With PBE in VASP 6.6.1, the product of resistivity and mean free path and formation energy were calculated for 10 crystals that contain nitrogen. The results are listed in the table.

| crystal | resistivity × mean free path (×10⁻¹⁶ Ω m²) | formation energy (eV/atom) |
|---|---|---|
| CrWN2 (P3m1) | 17.77 | -0.32 |
| TiNbCr2N2 (P4mm) | 10.54 | -0.95 |
| V3CdN (Pm-3m) | 10.42 | -0.37 |
| Hf2TiCN2 (P3m1) | 9.99 | -1.51 |
| ZrHf2CN2 (P3m1) | 9.55 | -1.54 |
| YSc3N (Pm-3m) | 8.04 | -0.52 |
| ZrNb2CN2 (P-3m1) | 7.77 | -1.15 |
| VCr2N3 (R32) | 7.65 | -0.75 |
| VMo2N3 (R32) | 7.12 | -0.65 |
| VW2N3 (R32) | 6.87 | -0.53 |

In this table, no clear relation is seen between product of resistivity and mean free path and formation energy. Of all entries, the product of resistivity and mean free path of CrWN2 is largest (17.77 ×10⁻¹⁶ Ω m²). That of VW2N3 is smallest (6.87 ×10⁻¹⁶ Ω m²). Of these crystals, 3 contain chromium. Their mean product of resistivity and mean free path is 11.99 ×10⁻¹⁶ Ω m². For the others, it is 8.54 ×10⁻¹⁶ Ω m². A steady fall in product of resistivity and mean free path is seen down the group: VCr2N3 7.65 ×10⁻¹⁶ Ω m², VMo2N3 7.12 ×10⁻¹⁶ Ω m², VW2N3 6.87 ×10⁻¹⁶ Ω m². Only one element is changed.